### Computed values for point defects in crystals that contain silver: change in volume per atom and density of states near the Fermi level

Calculations with PBE in the unnamed plane-wave code gave the change in volume per atom and density of states near the Fermi level of 14 point defects in crystals that contain silver. The table below shows the results.

| crystal | crystal structure | defect | change in volume (%) | DOS within 0.4 eV of the Fermi level (states/eV per atom) |
|---|---|---|---|---|
| Al2CuAg | P2/m | 25% Ge, +2.4% biaxial strain in the (001) plane | 1.4 | 0.341 |
| NiAgO2 | R-3m | 14.3% Ge | 1.3 | 0.407 |
| Li2MgCdAg4 | R-3m | In-doped, cell of 32 atoms | 0.2 | 0.310 |
| In3Ag2Au3Pd4 | Imm2 | 11.1% Hg | 0.0 | 0.343 |
| Li3Ag3Sn2 | Pmm2 | In-doped, cell of 32 atoms | 0.0 | 0.284 |
| ScAg2 | I4/mmm | 20% Hf | −0.3 | 0.424 |
| InAg6Sn | Pmm2 | Hg-doped, cell of 32 atoms | −0.5 | 0.312 |
| CuAg11Sn4 | Fmm2 | As-doped, cell of 32 atoms | −0.8 | 0.277 |
| ZnAgPt2 | P4/mmm | Al-doped, cell of 32 atoms | −0.8 | 0.330 |
| Ag2F | CdI2 type | 11.1% H | −0.9 | 0.129 |
| Ag3Sb | Pmmn | 12.5% Si, +1% biaxial strain in the (010) plane | −1.0 | 0.271 |
| Ag | fcc | 6.25% Pd | −1.1 | 0.288 |
| Ni2AgSn | R-3m | 25% Cu, +1.6% biaxial strain in the (111) plane | −1.1 | 0.628 |
| Mg6InAg | P4/mmm | Mn-doped, cell of 32 atoms | −1.7 | 0.441 |

Among these crystals, the density of states near the Fermi level is highest for Ni2AgSn with 25% Cu and lowest for Ag2F with 11.1% H. The values are 0.628 states/eV per atom and 0.129 states/eV per atom. Knowing the change in volume per atom of a crystal in this table says little about its density of states near the Fermi level.